For 10 films that contain sulfur, electron affinity, ionisation energy and band gap were calculated with SCAN using VASP and are tabulated below. The crystal structures had been relaxed with PBEsol before these calculations.

```
crystal          crystal structure                    film  electron affinity (eV)  ionisation energy (eV)  band gap (eV)
Pt3SeS2(101)                     –  9 Å, Se at the surface                    4.96                     5.4          0.400
Pt3S2O(101)                      –   9 Å, O at the surface                    4.92                     5.4          0.479
PtS(101)                         –   9 Å, S at the surface                    5.04                     5.6          0.515
Sn2TeS(11-20)                 R-3m                   8.5 Å                    3.83                     4.6          0.786
Zn3Hg2SeS4(010)               Imm2                   4.0 Å                    3.74                     5.5          1.806
ZnCd2SeS2(010)                Imm2                  12.2 Å                    4.11                     6.0          1.873
Pb2SeS(11-20)                 P3m1                   5.0 Å                    2.76                     4.6          1.886
Ti3SO5(001)                      –  14 Å, S at the surface                    5.18                     7.5          2.310
Mg2SeS(010)                   Pmmn                  10.6 Å                    2.66                     5.3          2.644
SrS(110)                         –  8 Å, Sr at the surface                    1.60                     4.4          2.755
```

Ionisation energy and electron affinity tend to rise together. ZnCd2SeS2(010) is an exception: its ionisation energy is higher than that of Pt3SeS2(101) (6.0 eV against 5.4 eV), yet its electron affinity is smaller (4.11 eV against 4.96 eV). The mean electron affinity is 4.97 eV among the 3 crystals that contain platinum and 3.41 eV among the others.